**Maximum gap near the Fermi level and maximum atomic spin moment for a set of point defects in crystals that contain oxygen**

Below are the maximum gap near the Fermi level and maximum atomic spin moment of 9 point defects in crystals that contain oxygen. All values come from HSE06 calculations run in VASP 6.6.1. For the structures, we relied on a prior relaxation with PBEsol.

| crystal | crystal structure | defect | max. gap near the Fermi level (eV) | max. spin moment of an atom (μB) |
|---|---|---|---|---|
| AlHO2 | Pnma | 12.5% Mg | 7.186 | 0.22 |
| MgSiO3 | Cmcm | Ga-doped, cell of 30 atoms | 5.896 | 0.12 |
| ZrO2 | P4_2/nmc | Zn-doped, cell of 24 atoms | 4.582 | 0.27 |
| Ni2SiO4 | spinel | 25% Ga | 3.375 | 1.70 |
| SiO2 | P2_1 | Si vacancy (site 1 of 2), cell of 35 atoms | 3.138 | 0.83 |
| Sr2ZrTiO6 | I4/m | 16.7% F | 2.785 | 0.83 |
| ZrTi2Pb3O9 | P4mm | Pb vacancy (site 3 of 3), cell of 29 atoms | 2.625 | 0.00 |
| TiSiO4 | C2 | 12.5% N | 2.162 | 0.58 |
| Sr6HfO8 | Fm-3m | 12.5% Br | 2.142 | 0.03 |

Looking at the maximum gap near the Fermi level, AlHO2 with 12.5% Mg comes out on top with 7.186 eV, and Sr6HfO8 with 12.5% Br comes last with 2.142 eV. For this set of crystals, knowing the maximum atomic spin moment tells us little about the maximum gap near the Fermi level. The mean maximum gap near the Fermi level is 2.524 eV for the group of 3 crystals that contain titanium, against 4.386 eV outside that group.